We calculated the maximum zone-centre phonon frequency without LO shift, band gap and mean nearest-neighbour distance of 9 crystals that contain oxygen with PBEsol as implemented in Quantum ESPRESSO, and the table that follows reports the values obtained. Unlike the other columns, the mean atomic mass was not calculated but derived from the formula of each crystal.

| crystal | structure | max. phonon at Γ, no LO shift (cm⁻¹) | band gap (eV) | mean atomic mass (u) | mean nearest-neighbour distance (Å) |
|---|---|---|---|---|---|
| TiSi2O6 | C2 | 1090 | 4.3 | 22.2 | 1.6422 |
| LiNbO3 | P4mm | 749 | 1.8 | 29.6 | 1.9245 |
| ScNbO4 | P-4m2 | 658 | 1.9 | 33.6 | 2.0038 |
| ZrTiO4 | I4_1md | 787 | 2.4 | 33.8 | 1.9638 |
| KNbO3 | cubic perovskite | 487 | 1.5 | 36.0 | 2.1568 |
| LiInO2 | P4_12_12 | 625 | 1.7 | 38.4 | 1.9627 |
| CuO | zinc blende | 329 | 0.0 | 39.8 | 1.9281 |
| Cs2NbSbO6 | P4/mmm | 605 | 0.0 | 57.6 | 2.2136 |
| La2O3 | P6/mmm | 566 | 1.4 | 65.2 | 2.4372 |

A general tendency emerges from the data, in that a higher maximum zone-centre phonon frequency without LO shift is usually found in crystals with a larger band gap. An exception to the trend appears when KNbO3 is compared with Cs2NbSbO6. The band gap of KNbO3, 1.5 eV, is larger than that of Cs2NbSbO6, 0.0 eV, and still its maximum zone-centre phonon frequency without LO shift is lower, 487 cm⁻¹ against 605 cm⁻¹.